### Values of density of states near the Fermi level and Fermi velocity in elemental crystals

All values in the table were calculated with RPBE using SIESTA 5.4.2. They cover the density of states near the Fermi level and Fermi velocity of 7 elemental crystals. Structure relaxation was done separately, with PBE, before these calculations.

```
crystal	structure	DOS within 0.2 eV of the Fermi level (states/eV per atom)	mean Fermi velocity (×10⁵ m/s)
Pt	hcp	1.971	3.595
Fe	bcc	0.950	3.868
Ru	hcp	0.818	6.680
In	I4_1/amd	0.562	12.636
Sn	I4_1/amd	0.490	12.599
Ge	I4_1/amd	0.399	13.387
Si	I4_1/amd	0.357	12.727
```

- Fermi velocity and density of states near the Fermi level mostly move in opposite directions in this set.
- Compare In and Sn: Fermi velocity 12.636 ×10⁵ m/s and 12.599 ×10⁵ m/s, density of states near the Fermi level 0.562 states/eV per atom and 0.490 states/eV per atom. Despite the higher Fermi velocity, In has the higher density of states near the Fermi level.
- The density of states near the Fermi level ranges from 0.357 states/eV per atom for Si to 1.971 states/eV per atom for Pt.